Below are 8 films with (110) faces. Their band gap, electron affinity and ionisation energy come from calculations with RPBE in PySCF 2.15.1. The relaxation of the structures was done beforehand, with PBEsol.

| crystal | crystal structure | film | band gap (eV) | electron affinity (eV) | ionisation energy (eV) |
|---|---|---|---|---|---|
| LiAgCl2(110) | P4/mmm | 8.0 Å | 1.50 | 3.3 | 4.8 |
| CdSe(110) | zinc blende | 12.9 Å | 1.37 | 4.2 | 5.5 |
| AlSb(110) | zinc blende | 4.4 Å | 1.48 | 3.7 | 5.2 |
| Zn2TeSe(110) | – | 8 Å, Te at the surface | 1.94 | 3.0 | 4.9 |
| ZnSe(110) | – | 8 Å, Se at the surface | 2.16 | 3.4 | 5.5 |
| Cs3I2Br(110) | P4/mmm | 12.5 Å | 3.79 | 1.2 | 5.0 |
| LiI(110) | rock salt | 4.2 Å | 4.01 | 2.0 | 6.0 |
| InP(110) | – | 8 Å, P at the surface | 1.41 | 3.8 | 5.2 |

Of all the crystals, LiI(110) has the largest band gap (4.01 eV). CdSe(110) has the smallest band gap (1.37 eV). There is a trend in the table. Crystals with a larger band gap tend to have a smaller electron affinity. An exception is ZnSe(110). Its band gap is larger than that of LiAgCl2(110), at 2.16 eV against 1.50 eV. Its electron affinity is larger, though, at 3.4 eV against 3.3 eV.